## Films with (010) faces and their calculated electron affinity and minimum direct gap

The following table holds 14 films with (010) faces. For each of them the electron affinity and minimum direct gap were calculated with PBE, and the program used was CP2K 2026.2. The crystal structures used here had been relaxed beforehand with r2SCAN.

```
crystal        crystal structure    film  electron affinity (eV)  minimum direct gap (eV)
MgCd2S3(010)                Imm2  12.2 Å                    4.29                     2.04
PbSO3(010)                P2_1/m  10.6 Å                    2.91                     3.13
TiGeO4(010)                 Cmmm  13.0 Å                    6.35                     1.32
ZnCdTe2(010)                  Cm   6.6 Å                    3.55                     1.67
Sr3P4(010)                  Fdd2   4.3 Å                    1.87                     1.36
Ga2InAs3(010)             Cmc2_1   7.1 Å                    3.87                     1.09
ScInN2(010)                 Pmmn   4.6 Å                    2.80                     1.76
NaHO(010)                 P2_1/m   5.1 Å                    1.65                     2.44
KCSN(010)                   Pbcm  13.1 Å                    1.77                     4.20
Ta2O5(010)                  Cmmm  13.1 Å                    4.58                     2.06
Al4GaAs5(010)                 Cm   6.0 Å                    5.00                     0.63
La3LuO6(010)                  Cm   7.7 Å                    1.20                     2.78
ZrHfO4(010)                 Pmmn   5.3 Å                    2.26                     2.52
OsP2(010)                   Pnnm  11.8 Å                    4.81                     0.61
```

The minimum direct gap ranges from 0.61 eV for OsP2(010) up to 4.20 eV for KCSN(010). On the whole, the electron affinity is smaller where the minimum direct gap is larger, although this is a tendency and not a strict rule. One exception: Ta2O5(010) has a larger minimum direct gap than Sr3P4(010) (2.06 eV against 1.36 eV), while its electron affinity is larger (4.58 eV against 1.87 eV).